Below, 12 crystals of space group P2_1/c with their volume per atom and shear modulus, each value calculated at the SevenNet-0+D3(BJ) level in SevenNet.

| crystal | volume per atom (Å³) | shear modulus (GPa) |
|---|---|---|
| P2Se3 | 24.2 | 6.7 |
| La2ZrPbO6 | 16.4 | 34.2 |
| SrLa2ZrO6 | 15.7 | 45.1 |
| CaLa2ZrO6 | 14.5 | 55.7 |
| ZnSnN2 | 14.3 | 48.9 |
| YTaO4 | 13.3 | 78.3 |
| LaScAl2O6 | 12.2 | 58.5 |
| ScAl2BiO6 | 12.0 | 56.2 |
| MgNb2O6 | 11.6 | 58.4 |
| YScAl2O6 | 11.4 | 67.5 |
| LuScAl2O6 | 11.0 | 70.6 |
| Sc2ZnSiO6 | 9.8 | 71.7 |

Shear modulus ranges from 6.7 GPa for P2Se3 to 78.3 GPa for YTaO4. Crystals with a higher shear modulus tend to have a smaller volume per atom, though not without exceptions. YTaO4 and MgNb2O6 do not fit the tendency. The shear modulus of YTaO4 is higher (78.3 GPa against 58.4 GPa), while its volume per atom is larger (13.3 Å³ against 11.6 Å³). For the 5 entries that contain scandium, the average shear modulus comes to 64.9 GPa, and for the remainder to 46.8 GPa.